## Band gaps of crystals of space group C2/m

For 14 crystals of space group C2/m, the band gaps were calculated with HSEsol using the unnamed plane-wave code, and the results are collected in the table below. The geometries come from an earlier relaxation with r2SCAN. The mean atomic mass is determined by the formula and does not depend on the calculations.

```
crystal	mean atomic mass (u)	band gap (eV)
ScCN	24	1.6
GaAlN2	31	3.1
Ti6C5	32	0.0
AlGa2N3	35	2.2
YAlN2	36	1.4
MgZn4O5	37	3.1
ZrHfSi2O8	38	4.3
YCN	38	1.6
Y2AlN3	41	1.5
YScGa6N8	42	0.9
ZrHfGe2O8	45	3.5
LaCN	55	0.9
Zr6C5	55	0.0
LuCN	67	1.8
```

The band gap and the mean atomic mass do not appear to be related in any clear way for these crystals. The 3 crystals that contain oxygen have a mean band gap of 3.6 eV, compared with 1.4 eV for the others.